Please find below the ionisation energy, electron affinity and band gap of 12 films with (100) faces that contain oxygen, which I calculated with PBEsol in Quantum ESPRESSO.

```
crystal,crystal structure,film,ionisation energy (eV),electron affinity (eV),band gap (eV)
RbNaLi2O2(100),Pmn2_1,5.2 Å,2.736,1.301,1.43
MgZnGe3O8(100),–,"10 Å, Zn at the surface",6.845,3.708,3.14
TaNO(100),P2_1/c,4.9 Å,6.643,5.539,1.10
Mg2Sn3O8(100),C2/m,9.9 Å,6.525,3.861,2.66
BaTa2O6(100),Pbam,12.2 Å,5.888,3.180,2.71
TiWO4(100),Imm2,4.0 Å,4.470,4.062,0.41
BaBiBrO2(100),I4mm,6.1 Å,4.727,3.176,1.55
CsRbO2(100),Imm2,10.5 Å,2.038,1.072,0.97
CaLi2SiO4(100),I-42m,12.6 Å,6.918,2.981,3.94
Mg2Si2SO5(100),–,"12 Å, S at the surface",5.885,3.434,2.45
RbAuO2(100),Cmcm,9.4 Å,3.593,2.498,1.09
Bi2SO2(100),I4/mmm,7.6 Å,4.987,3.340,1.65
```

The ionisation energy and the band gap tend to rise together: crystals with a higher ionisation energy mostly show a larger band gap. This does not hold for TaNO(100) and Mg2Si2SO5(100). The ionisation energy of TaNO(100) is higher, at 6.643 eV against 5.885 eV, but its band gap is smaller, at 1.10 eV against 2.45 eV.